This entry collects the energy above the bulk and mean nearest-neighbour distance of 16 sheets that contain oxygen. All values come from PET-OMat-S+D3(BJ) calculations run in UPET 0.3.1.

```
crystal            form  energy above the bulk (J/m²)  mean nearest-neighbour distance (Å)
Tl2O           2 layers                         0.399                                 2.56
Bi2S2O         2 layers                         0.678                                 2.50
InBrO          2 layers                         0.214                                 2.33
Sn3PbO4    single layer                         0.496                                 2.23
SnO            3 layers                         0.419                                 2.15
ZnSn3O4        2 layers                         0.417                                 2.10
PtO2       single layer                         0.454                                 2.05
AlClO      single layer                         0.233                                 2.01
NiO2           2 layers                         0.461                                 1.87
AlOF       single layer                         0.364                                 1.85
Hg2GeO4    single layer                         0.919                                 1.84
Ta2Mo2O11      2 layers                         0.429                                 1.81
TaVO5      single layer                         0.471                                 1.81
SI2O6      single layer                         0.240                                 1.72
V2O5       single layer                         0.427                                 1.72
MgMn2O8        2 layers                         0.208                                 1.64
```

The largest mean nearest-neighbour distance in the set belongs to Tl2O (2.56 Å), and the smallest belongs to MgMn2O8 (1.64 Å). The energy above the bulk and the mean nearest-neighbour distance show no clear relation in this table.